We ran PBE calculations in VASP for 13 crystals of space group Pm. The table shows the resulting Debye temperature, band gap and mean nearest-neighbour distance.

```
crystal        elastic Debye temperature (K)  band gap (eV)  mean nearest-neighbour distance (Å)
AlInB2N4                              622.86          0.760                                1.623
Si3Ge2SnN8                            610.51          2.349                                1.792
Si7SnC8                               958.13          1.502                                1.904
Al3GaP2N2                             601.85          0.645                                2.047
Ga2In2AsN3                            371.90          0.000                                2.079
Al4As3P                               393.08          0.274                                2.443
AlIn3As3P                             275.08          0.162                                2.538
AlGaSbAs                              292.22          0.000                                2.542
Al2GaInSb2As2                         265.19          0.000                                2.570
AlInSbAs                              250.16          0.000                                2.612
Cs3KAg2As2                            113.44          0.898                                3.128
Cs3KAg2Sb2                            106.52          1.077                                3.290
Cs3KAg2Bi2                             93.18          0.706                                3.360
```

The mean nearest-neighbour distance and the Debye temperature tend to move in opposite directions. Compare Si7SnC8 (mean nearest-neighbour distance 1.904 Å, Debye temperature 958.13 K) with AlInB2N4 (mean nearest-neighbour distance 1.623 Å, Debye temperature 622.86 K). Here the crystal with the larger mean nearest-neighbour distance has the higher Debye temperature.